## Elastic constant C33 and mean nearest-neighbour distance across crystals that contain cadmium

All values in the following table come from PBEsol calculations in VASP and give the elastic constant C33 and mean nearest-neighbour distance of 11 crystals that contain cadmium.

| crystal | structure | C33 (GPa) | mean nearest-neighbour distance (Å) |
|---|---|---|---|
| CdSO4 | I-4 | 13.0 | 1.6009 |
| CdSnF6 | R-3 | 48.4 | 2.0173 |
| CdAg2SnTe4 | I-42m | 55.2 | 2.7518 |
| InCdBiTe | R3m | 65.7 | 2.8592 |
| CdCuAgSiSe4 | I-4 | 75.7 | 2.3988 |
| Cd2HgTeS2 | P3m1 | 83.9 | 2.5773 |
| CdAg2SiS4 | I-42m | 85.3 | 2.2830 |
| Cd4TeS3 | P3m1 | 85.6 | 2.5583 |
| Mg2Cd2HgS5 | R3m | 93.1 | 2.4854 |
| Hf2Cd | I4/mmm | 132.2 | 3.0328 |
| Mg2ZnCdO4 | P-4m2 | 139.1 | 2.0041 |

The mean nearest-neighbour distance ranges from 1.6009 Å for CdSO4 up to 3.0328 Å for Hf2Cd. The mean nearest-neighbour distance does not follow the elastic constant C33 in any recognisable pattern across this set.

Whether all of these crystals can be made is not something these calculations can answer, and some of them exist only on paper.